## Mean nearest-neighbour distance and surface energy across films with (110) faces that contain iridium

All values in the following table come from PET-MAD-S 1.6 calculations in UPET and give the mean nearest-neighbour distance and surface energy of 10 films with (110) faces that contain iridium.

```
crystal        crystal structure    film  mean nearest-neighbour distance (Å)  surface energy (J/m²)
Ir(110)                      fcc   5.5 Å                                2.557                  3.094
PtIr4(110)                  I4/m   8.6 Å                                2.639                  3.079
ZnIrRuSn(110)               P4mm   4.4 Å                                2.599                  1.422
YIrC2(110)                  Amm2   8.5 Å                                1.810                  1.577
CaHfZnIr(110)              F-43m   9.4 Å                                2.705                  0.839
TaIrSi2(110)              Pmn2_1  10.0 Å                                2.443                  1.267
Al2RhIr(110)              P4/mmm   4.2 Å                                2.551                  2.233
IrMo(110)                   Pmma  10.6 Å                                2.627                  3.270
IrSnSe(110)               P2_1/c   8.6 Å                                2.481                  1.227
Al2CuIr(110)              P4/mmm   8.4 Å                                2.533                  1.676
```

The surface energy does not follow the mean nearest-neighbour distance in any recognisable pattern across this set. Of all the crystals in the table, IrMo(110) has the highest surface energy at 3.270 J/m², while CaHfZnIr(110) has the lowest at 0.839 J/m².